# Table of density and volume per atom for crystals of space group Pm-3m

For 14 crystals of space group Pm-3m, the density and volume per atom were calculated with PBEsol, using the unnamed plane-wave code, and are collected in the table. The mean atomic mass was obtained from the formula, not from the calculations.

\begin{tabular}{lrrr}
\hline
crystal & mean atomic mass (u) & density (g/cm³) & volume per atom (Å³) \\
\hline
Pt & 195 & 18.7 & 17.3 \\
Ba & 137 & 4.1 & 55.4 \\
Sb & 122 & 7.0 & 28.9 \\
Ag & 108 & 9.3 & 19.4 \\
Ba3SiO & 91 & 5.1 & 29.6 \\
Y & 89 & 4.5 & 32.5 \\
Cu & 64 & 8.0 & 13.1 \\
PdCu3N & 62 & 9.3 & 11.2 \\
Mg3PbO & 59 & 5.8 & 16.9 \\
Mn3SnC & 59 & 8.7 & 11.3 \\
Hf3SiO8 & 58 & 9.5 & 10.1 \\
Cu3N & 51 & 6.4 & 13.3 \\
Cl & 35 & 2.7 & 21.6 \\
Mg & 24 & 1.5 & 27.0 \\
\hline
\end{tabular}

Crystals with a larger volume per atom mostly have a lower density. An exception is seen for Pt and Mn3SnC: Pt has the larger volume per atom of the two (17.3 Å³ against 11.3 Å³), yet its density is higher (18.7 g/cm³ against 8.7 g/cm³). The larger volume per atom of Pt is outweighed by its heavier atoms, with a mean atomic mass of 195 u against 59 u for Mn3SnC. As density is mean atomic mass over volume per atom, Pt is the denser of the two. A second departure is seen between Ag and Cu3N. The volume per atom is larger for Ag (19.4 Å³) than for Cu3N (13.3 Å³), whereas the density is higher for Ag (9.3 g/cm³) than for Cu3N (6.4 g/cm³). Density is mean atomic mass divided by volume per atom. For Ag, the mean atomic mass is 108 u, against 51 u for Cu3N, and this difference outweighs the larger volume per atom of Ag. Ag is therefore the denser. The highest density in the table is found for Pt (18.7 g/cm³), the lowest for Mg (1.5 g/cm³).